## Crystals that contain germanium: densities

This exercise uses 11 crystals that contain germanium. Their densities come from calculations with PBEsol in VASP 6.6.1. Unlike the other values, the mean atomic mass follows directly from the formula.

\begin{tabular}{lrr}
\hline
crystal & mean atomic mass (u) & density (g/cm³) \\
\hline
CaGe4S5 (I4/mmm) & 49.1 & 4.1 \\
Zn3Al2Ge3N8 (Pm) & 36.3 & 5.2 \\
MgGe2PbN4 (Cm) & 54.1 & 6.5 \\
Ti3TaSi3Ge (Pm) & 60.2 & 6.7 \\
V2Co2SiGe (P-4m2) & 53.4 & 6.7 \\
CdCuGeO4 (Pmc2\_1) & 44.7 & 6.8 \\
LaRuGe3 (I4mm) & 91.6 & 7.8 \\
Zr2WGe6 (C222) & 89.1 & 8.9 \\
Ru2SiGe (R-3m) & 75.7 & 9.7 \\
W2MoSiGe5 (C2) & 95.0 & 10.7 \\
Ir4SiGe (R-3m) & 144.9 & 15.9 \\
\hline
\end{tabular}

The mean atomic mass and the density mostly rise together. A crystal with a higher mean atomic mass usually has a higher density. The trend fails for MgGe2PbN4 and CdCuGeO4. Their mean atomic mass values are 54.1 u and 44.7 u. Their density values are 6.5 g/cm³ and 6.8 g/cm³. The density of MgGe2PbN4 is lower, although its mean atomic mass is higher. The volume per atom of MgGe2PbN4 is 13.811 Å³, and that of CdCuGeO4 is 10.955 Å³. Density is mean atomic mass over volume per atom. The larger volume more than makes up for the heavier atoms, so MgGe2PbN4 is the less dense of the two. LaRuGe3 and Ru2SiGe give a second exception. LaRuGe3 has the higher mean atomic mass, 91.6 u against 75.7 u. Yet its density is lower, at 7.8 g/cm³ against 9.7 g/cm³ for Ru2SiGe. Consider the volumes. Each atom in LaRuGe3 takes up 19.466 Å³, against 12.924 Å³ in Ru2SiGe. That is why LaRuGe3 is the less dense crystal even though its atoms are heavier. Density is mean atomic mass over volume per atom. Take the 5 crystals that contain silicon. Their density is 9.9 g/cm³ on average. The remaining crystals average 6.5 g/cm³. Of all the crystals, Ir4SiGe has the highest density. It is 15.9 g/cm³. At the other end stands CaGe4S5, with 4.1 g/cm³.

The calculations say nothing about whether each crystal can actually be made. Some of them exist only on paper.